The table below holds maximum atomic spin moment and density for 10 crystals of space group Pmmm. All values were calculated with PBEsol using VASP.

```
crystal     max. spin moment of an atom (μB)  density (g/cm³)
MnCoPt2                                3.340             15.7
FeCoCuPd                               2.913              9.8
MnNi2Pd                                3.077              9.7
MnCoNi5Cu                              2.899              9.2
NbVIr2O8                               0.810              8.5
ErScC4                                 2.383              7.4
NbCr5C6                                1.166              6.7
Al4CoNi2Ag                             0.394              6.4
Ti2TaVO8                               1.332              5.9
SrCaZrMnO6                             2.651              5.0
```

Where the density is higher, the maximum atomic spin moment is mostly larger too. NbVIr2O8 vs SrCaZrMnO6: the density of NbVIr2O8 is higher (8.5 g/cm³ vs 5.0 g/cm³), its maximum atomic spin moment smaller (0.810 μB vs 2.651 μB). Contrary to the trend. MnCoPt2 has the highest density in the table, 15.7 g/cm³. SrCaZrMnO6 has the lowest, 5.0 g/cm³.

Whether every crystal listed here can be synthesized is not settled by calculations of this kind, and some are known only on paper.